## Results for crystals that contain tantalum: Poisson's ratio, Debye temperature, longitudinal speed of sound and density

The table lists Poisson's ratio, Debye temperature, longitudinal speed of sound and density for 13 crystals that contain tantalum, calculated with PET-OMAD-S in UPET 0.3.1.

```
crystal	structure	Poisson's ratio	elastic Debye temperature (K)	longitudinal speed of sound (km/s)	density (g/cm³)
TiTaW2	Pmmm	0.3930	235	4.19	15.4
TaNbSb2	Imm2	0.2975	305	4.69	10.4
Ta2Nb2BC	P-3m1	0.3198	370	5.21	11.2
TaMoN	P3m1	0.3352	406	5.67	12.8
TaP2	C2/m	0.2398	453	5.86	8.6
HfTaC2	Cm	0.2416	510	5.97	13.8
Ta2NbC3	P-3m1	0.2850	517	6.31	12.4
TaNbC2	Cm	0.2833	540	6.58	11.3
Ta2VC3	Immm	0.2669	559	6.52	12.1
Ta5NbN6	Pmm2	0.2372	564	6.41	14.1
TaNb3C2N2	I4/mmm	0.2803	598	7.20	9.9
TaNb3N4	C2	0.2391	652	7.43	10.0
TiTa2B6	R-3m	0.1689	737	7.36	10.0
```

Crystals with a higher Debye temperature mostly have a higher longitudinal speed of sound. Not every pair follows this. For Ta5NbN6 the Debye temperature is 564 K, for TaNbC2 it is 540 K, yet the longitudinal speed of sound of Ta5NbN6, at 6.41 km/s, is lower than the 6.58 km/s of TaNbC2.